Density of states near the Fermi level, surface energy and work function calculated for films that contain platinum

Calculated values of the density of states near the Fermi level, surface energy and work function are reported for 13 films that contain platinum. VASP 6.6.1 was used throughout, with PBEsol as the method.

| crystal | crystal structure | film | DOS within 0.2 eV of the Fermi level (states/eV per atom) | surface energy (J/m²) | work function (eV) |
|---|---|---|---|---|---|
| Co3Ni2Pt(001) | I4_1/amd | 5.3 Å | 1.63 | 2.90 | 4.813 |
| TiNi2Pt2Mo(010) | Cm | 4.1 Å | 1.22 | 2.63 | 4.632 |
| CoPt(11-20) | WC type | 9.4 Å | 1.30 | 2.46 | 4.945 |
| Al5Co4Pt(110) | P4/mmm | 7.9 Å | 0.68 | 2.29 | 4.947 |
| CoPtSi2(100) | Pmn2_1 | 8.6 Å | 0.52 | 2.23 | 4.857 |
| CuPt(10-10) | R-3m | 6.2 Å | 0.82 | 2.16 | 5.270 |
| FePt(101) | P4/mmm | 13.1 Å | 0.82 | 2.11 | 5.152 |
| PtGe2(010) | Pnnm | 9.3 Å | 0.60 | 1.33 | 4.717 |
| Al2Pt(111) | antifluorite | 10.2 Å | 0.42 | 1.30 | 4.261 |
| BaPtSi(001) | P2_13 | 13.3 Å | 0.45 | 1.11 | 3.073 |
| PtSn(10-10) | NiAs type | 10.7 Å | 0.42 | 1.07 | 4.402 |
| PtPb4(001) | Ccce | 13.4 Å | 0.50 | 0.64 | 3.928 |
| PtTeSe(10-10) | P-3m1 | 6.8 Å | 0.18 | 0.54 | 4.981 |

A higher surface energy is generally accompanied by a higher density of states near the Fermi level, although the trend is not strict. This tendency does not hold for Al2Pt(111) and PtPb4(001). Although Al2Pt(111) has the higher surface energy of the two (1.30 J/m² against 0.64 J/m²), its density of states near the Fermi level, 0.42 states/eV per atom, is lower than that of PtPb4(001), 0.50 states/eV per atom.